**Sulfur-doped crystals and their calculated distance to the site's neighbours and change in volume per atom**

For 8 sulfur-doped crystals, we calculated the distance to the site's neighbours and change in volume per atom with PET-OMat-S, using UPET 0.3.1. The results are collected in the table below.

| crystal | crystal structure | defect | mean distance to neighbours (Å) | change in volume (%) |
|---|---|---|---|---|
| GaInSb2 | P3m1 | S-doped, cell of 36 atoms | 2.67 | -0.751 |
| AlIn2Sb2As | P3m1 | S-doped, cell of 24 atoms | 2.66 | -2.081 |
| MgCd2Se3 | P3m1 | S-doped, cell of 24 atoms | 2.59 | -1.126 |
| YScInN3 | P-3m1 | S-doped, cell of 36 atoms | 2.58 | 3.040 |
| GaP | zinc blende | S-doped, cell of 32 atoms | 2.48 | 0.252 |
| YSc4N5 | C2/m | S-doped, cell of 30 atoms | 2.47 | 3.176 |
| Al3CuP2Se2 | P-4m2 | S-doped, cell of 32 atoms | 2.45 | -0.135 |
| Si3Ge3N8 | R3 | S-doped, cell of 28 atoms | 2.18 | 4.012 |

In general, the change in volume per atom is smaller where the distance to the site's neighbours is larger, with some exceptions. S-doped YScInN3 runs against this trend. Its distance to the site's neighbours is larger than that of S-doped Al3CuP2Se2 (2.58 Å against 2.45 Å), yet its change in volume per atom is larger (3.040 % against -0.135 %). A mean change in volume per atom of 3.409 % is found for the 3 crystals that contain nitrogen, compared with -0.768 % for the rest. A similar distance to the site's neighbours does not imply a similar change in volume per atom, as S-doped GaP and S-doped YSc4N5 show: 2.48 Å and 2.47 Å in distance to the site's neighbours, but 0.252 % and 3.176 % in change in volume per atom. The change in volume per atom ranges from -2.081 % for S-doped AlIn2Sb2As to 4.012 % for S-doped Si3Ge3N8.